## Calculated band gaps for crystals with the rock-salt structure

Below, the table shows the band gaps of 16 crystals with the rock-salt structure, as we calculate them with HSE06 in the unnamed code. The calculations use crystal structures that we relax beforehand with r2SCAN. The column for mean atomic mass needs no calculation, since the formula alone determines it.

| crystal | mean atomic mass (u) | band gap (eV) |
|---|---|---|
| HgSe | 139.8 | 0.00 |
| ZnTe | 96.5 | 0.00 |
| InSb | 118.3 | 0.00 |
| MgO | 20.2 | 6.54 |
| InN | 64.4 | 0.97 |
| MgTe | 76.0 | 1.07 |
| ZnO | 40.7 | 2.74 |
| InP | 72.9 | 0.00 |
| CaO | 28.0 | 5.31 |
| MgSe | 51.6 | 2.66 |
| InAs | 94.9 | 0.00 |
| GaSe | 74.3 | 0.00 |
| SrO | 51.8 | 4.79 |
| ZnS | 48.7 | 0.73 |
| BeO | 12.5 | 10.30 |
| BAs | 42.9 | 0.00 |

Crystals with a higher mean atomic mass tend to have a smaller band gap. The trend breaks for MgTe and BAs. Although the mean atomic mass of MgTe is higher (76.0 u, compared with 42.9 u for BAs), the band gap of MgTe is larger (1.07 eV, compared with 0.00 eV). The 5 crystals that contain oxygen have a mean band gap of 5.94 eV, while the others average 0.49 eV.